**Films that contain boron: surface energy, ionisation energy, minimum direct gap and mean nearest-neighbour distance**

Listed are 11 films that contain boron with their surface energy, ionisation energy, minimum direct gap and mean nearest-neighbour distance, as calculated with PBE in GPAW.

```
crystal         crystal structure    film  surface energy (J/m²)  ionisation energy (eV)  minimum direct gap (eV)  mean nearest-neighbour distance (Å)
GaBSb2(11-20)                 R3m   8.1 Å                  0.384                   4.621                    0.673                                2.368
Al2In2BP5(010)                 Cm   7.7 Å                  0.591                   5.419                    1.310                                2.235
AlBAs2(11-20)                 R3m   9.3 Å                  0.519                   4.923                    0.865                                2.167
GaB2As3(100)                 Imm2   3.6 Å                  0.609                   5.260                    1.559                                2.082
InBP2(11-20)                  R3m   3.7 Å                  0.102                   5.364                    1.194                                2.050
CsNa2BO3(100)                Pmmn  14.7 Å                  0.597                   4.092                    2.133                                1.897
BP(10-10)                wurtzite   5.5 Å                  1.420                   5.469                    1.686                                1.885
B6P(0001)                    R-3m   7.9 Å                  2.806                   5.519                    1.295                                1.731
AlB2N3(010)                    Cm   4.0 Å                  2.098                   5.191                    1.212                                1.549
BN(110)               zinc blende  12.8 Å                  2.778                   6.665                    3.019                                1.537
LiBC5(010)                   Amm2  11.5 Å                  3.175                   5.216                    1.133                                1.528
```

The mean nearest-neighbour distance and the surface energy largely run against each other: a larger mean nearest-neighbour distance usually comes with a lower surface energy. One exception is Al2In2BP5(010) compared with InBP2(11-20): its mean nearest-neighbour distance is larger (2.235 Å against 2.050 Å), but its surface energy is higher (0.591 J/m² against 0.102 J/m²). The surface energy is highest for LiBC5(010), at 3.175 J/m², and lowest for InBP2(11-20), at 0.102 J/m².